We calculated the volume per atom and density of 12 crystals of space group R3m that contain arsenic. The method was PET-OMAD-S, and the program was UPET 0.3.1. The results fill the table below. No calculation went into the mean atomic mass. The formula determines it.

```
crystal      volume per atom (Å³)  density (g/cm³)  mean atomic mass (u)
Tl3AsS3                    25.543            7.283                 112.0
ZnSnSbAs                   27.717            5.703                  95.2
In5SbAs2P2                 28.240            5.337                  90.8
In3BAs4                    24.545            5.539                  81.9
Ga5In2As7                  24.307            5.381                  78.8
AlGaIn2As4                 25.511            5.094                  78.3
AlGa6As7                   22.747            5.057                  69.3
NiAgAsCl                   17.264            6.659                  69.2
Al4InSb2As3                26.378            4.350                  69.1
AlSbAsP                    26.585            3.976                  63.7
Al5B2Sb2As5                21.443            4.285                  55.3
Al2Ga3AsP4                 20.735            3.700                  46.2
```

The mean atomic mass and the density tend to rise together. Where the mean atomic mass is higher, the density is usually higher too. The tendency does not hold for In5SbAs2P2 and NiAgAsCl. With 90.8 u against 69.2 u, In5SbAs2P2 has the higher mean atomic mass, but with 5.337 g/cm³ against 6.659 g/cm³, its density is lower. In5SbAs2P2 has the heavier atoms, but it is still less dense than NiAgAsCl. Density is the mean atomic mass over the volume per atom. The volume per atom of In5SbAs2P2 is 28.240 Å³, and that of NiAgAsCl is 17.264 Å³. The larger volume decides the matter. Split the table in two. The 6 crystals that contain aluminium average 4.410 g/cm³ in density, the rest 5.984 g/cm³.